## Results for films with (001) faces: surface energy and density of states near the Fermi level

Below are the surface energy and density of states near the Fermi level of 9 films with (001) faces. All values come from PBE calculations run in VASP.

| crystal | crystal structure | film | surface energy (J/m²) | DOS within 0.2 eV of the Fermi level (states/eV per atom) |
|---|---|---|---|---|
| PtRu2(001) | Immm | 4.1 Å | 2.9 | 1.779 |
| Rh(001) | fcc | 9.6 Å | 2.4 | 1.606 |
| Nb(001) | bcc | 13.2 Å | 2.3 | 1.097 |
| MnO2(001) | rutile | 7.2 Å | 1.8 | 0.535 |
| Al2Co(001) | P2/m | 12.7 Å | 1.6 | 0.594 |
| Pd(001) | fcc | 5.9 Å | 1.5 | 2.339 |
| TiNbO4(001) | P2_1/c | 7.6 Å | 1.1 | 0.376 |
| CuAsS(001) | Pnma | 10.9 Å | 0.9 | 0.431 |
| AgAu4(001) | Immm | 14.7 Å | 0.8 | 0.283 |

The largest and smallest values of density of states near the Fermi level are found for Pd(001) (2.339 states/eV per atom) and AgAu4(001) (0.283 states/eV per atom) respectively. The density of states near the Fermi level mostly increases along with the surface energy, with some exceptions. Compare Nb(001) and Pd(001): the surface energy is 2.3 J/m² for Nb(001) and 1.5 J/m² for Pd(001), so Nb(001) has the higher surface energy. Its density of states near the Fermi level is nevertheless lower, at 1.097 states/eV per atom against 2.339 states/eV per atom.